**Results for crystals that contain sulfur: elastic constant C13 and shear modulus**

Calculated values of elastic constant C13 and shear modulus follow for 9 crystals that contain sulfur. Method: MACE-MPA-0+D3(BJ). Program: MACE 0.3.16.

```
crystal           C13 (GPa)  shear modulus (GPa)
ZnCd2Te2S (P3m1)         28                 10.1
In4TeSe2S (R3m)          10                 11.7
CuInS2 (R-3m)            46                 12.2
MgHgS2 (P3m1)            40                 12.8
In4Se3S (R3m)            11                 16.6
InBi3S6 (R3m)            19                 17.0
Sb2Te2S (R3m)            37                 19.2
Ga4CdSb4S (R3m)          30                 22.4
WSeS (P6_3mc)            18                 42.5
```

The shear modulus of WSeS is the highest in the set (42.5 GPa). The shear modulus of ZnCd2Te2S is the lowest (10.1 GPa). The shear modulus does not follow the elastic constant C13 in any clear way in this set.

Not every crystal here is known to be possible to make. Some exist only on paper. Calculations of this kind do not settle that.